## Survey of density of states near the Fermi level, degree of spin polarisation near the Fermi level and net spin moment per atom across crystals that contain cobalt

The table below lists the density of states near the Fermi level, degree of spin polarisation near the Fermi level and net spin moment per atom of 18 crystals that contain cobalt, calculated with PBEsol in FLEUR. All structures were first relaxed using PBE, and the present calculations were performed on these relaxed structures.

```
crystal             DOS within 0.2 eV of the Fermi level (states/eV per atom)  degree of spin polarisation (%)  net moment per atom (μB)
MnFeCo6 (P4/mmm)                                                        1.523                             17.8                       1.6
Fe3Co2Pd (Cmmm)                                                         1.002                             72.1                       2.1
Co3Ag5Ru2 (P-6m2)                                                       0.827                             14.5                       0.4
MnCoB8 (P2/m)                                                           0.394                              3.4                       0.1
Co2Rh (CdI2 type)                                                       1.266                             41.3                       1.3
Al3CoNiIr (P3m1)                                                        0.644                              8.0                       0.1
Co3Cu (I4/mmm)                                                          1.300                             74.5                       1.3
Hf2CoPt3Si4 (C222)                                                      0.534                             11.8                       0.1
SrCo2P2 (I4/mmm)                                                        0.684                             28.4                       0.2
Mn3CoSi4 (R3)                                                           0.706                             12.8                       0.2
FeCo2Ni2 (I4/mmm)                                                       1.136                             69.1                       1.4
TiVMnCo (P4mm)                                                          0.899                             45.3                       0.2
CoNi2Pt (R3m)                                                           1.302                             72.4                       0.8
Co3NiB2 (Fmm2)                                                          1.214                             52.5                       0.4
LaCo2P2 (I4/mmm)                                                        0.731                             34.2                       0.2
Co2Cu (C2/m)                                                            0.885                             61.8                       1.1
Fe4Co (I4/mmm)                                                          1.205                             34.3                       2.2
Fe2Co3Au3 (Pmmm)                                                        0.862                             65.0                       1.4
```

With a density of states near the Fermi level of 1.523 states/eV per atom, MnFeCo6 stands at the top of the set. MnCoB8 stands at the bottom, with 0.394 states/eV per atom. A positive relation between net spin moment per atom and density of states near the Fermi level is apparent. Crystals whose net spin moment per atom is larger generally have a higher density of states near the Fermi level, though not in every case. One departure from the trend concerns Fe3Co2Pd and CoNi2Pt. With 2.1 μB against 0.8 μB, Fe3Co2Pd has the larger net spin moment per atom, but its density of states near the Fermi level (1.002 states/eV per atom) is lower than that of CoNi2Pt (1.302 states/eV per atom).